What follows is a set of 12 crystals that contain nitrogen, with the minimum optical phonon frequency, shear modulus and volume per atom of each worked out by calculation with PET-OMAD-S in UPET 0.3.1.

```
crystal               min. optical phonon at Γ (cm⁻¹)  shear modulus (GPa)  volume per atom (Å³)
Sc5InN6 (C2/m)                                  126.2                135.6                  11.4
LiCdN (half-Heusler)                            294.8                 30.3                  12.5
MgGeC2N4 (C2/m)                                 −32.7                 36.1                  12.0
Si2SnN4 (P2_1/m)                                 92.5                 62.3                  12.4
YAlInN3 (Cm)                                     79.6                 47.9                  14.2
Al2InN3 (P3m1)                                  106.4                 83.1                  12.1
Si3Ge3N8 (P3)                                   136.4                106.8                  11.4
Al2In3Sb3N2 (Imm2)                               20.3                 16.9                  22.7
WSiN2 (P3m1)                                    152.4                136.1                  10.4
Ta3Nb4N7 (C2/m)                                 −84.0                113.6                  10.5
Zr3CN (R3m)                                     121.5                 84.4                  14.7
Zr5SiN8 (F-43m)                                  69.2                102.8                  12.5
```

Where the volume per atom is larger, the shear modulus is usually lower. The comparison of Zr3CN with MgGeC2N4 goes against the trend. With 14.7 Å³ to 12.0 Å³, Zr3CN has the larger volume per atom, but with 84.4 GPa to 36.1 GPa, its shear modulus is the higher of the two. The same thing happens with Zr5SiN8 and Al2InN3, whose volumes per atom are 12.5 Å³ and 12.1 Å³ respectively. Despite the larger volume per atom, Zr5SiN8 ends up with a shear modulus of 102.8 GPa, which is higher than the 83.1 GPa of Al2InN3. Of all the crystals here, Al2In3Sb3N2 has the largest volume per atom, at 22.7 Å³, and WSiN2 the smallest volume per atom, at 10.4 Å³. Some of the phonon frequencies in the table are listed as negative. These are imaginary frequencies, and they show that the structure is not stable as it stands.